**Table of net spin moments per atom for crystals of three elements**

This entry gives the calculated net spin moments per atom for 13 crystals of three elements, obtained with PW91 in PySCF. The calculations use crystal structures relaxed beforehand with another method, PBEsol. The calculations do not produce the mean atomic mass. The formula alone determines it.

```
crystal                    net moment per atom (μB)  mean atomic mass (u)
GdGa3B3 (R3m)                                  1.06                  57.0
NbCrN2 (P4/mmm)                                0.58                  43.2
Gd2AuSn4 (P-4m2)                               2.04                 140.9
EuPd2Si2 (I4/mmm)                              1.42                  84.2
Gd2AuAs4 (P-4m2)                               2.01                 115.9
Gd2AuSb4 (P-4m2)                               2.03                 142.6
DyNiSb (half-Heusler)                          1.69                 114.3
EuIn2Si2 (P4mm)                                1.40                  87.6
SrRuO3 (cubic perovskite)                      0.28                  47.3
Mn3W3B4 (Amm2)                                 0.53                  76.0
RuPbO3 (cubic perovskite)                      0.25                  71.3
VGe2Sn (P-4m2)                                 0.24                  78.7
MnInO3 (P6_3/mmc)                              0.79                  43.6
```

At 2.04 μB, the net spin moment per atom of Gd2AuSn4 is the largest in the table. The smallest net spin moment per atom belongs to VGe2Sn, with 0.24 μB. The table shows a tendency for the net spin moment per atom to be larger when the mean atomic mass is higher. Compared with MnInO3, VGe2Sn has a higher mean atomic mass (78.7 u against 43.6 u) and still a net spin moment per atom that is smaller (0.24 μB against 0.79 μB). Another exception appears with NbCrN2 and RuPbO3. Although RuPbO3 has the higher mean atomic mass, 71.3 u compared with 43.2 u for NbCrN2, its net spin moment per atom of 0.25 μB is smaller than that of NbCrN2, which is 0.58 μB. The 3 crystals that contain gold have a mean net spin moment per atom of 2.03 μB, the others a mean of 0.82 μB.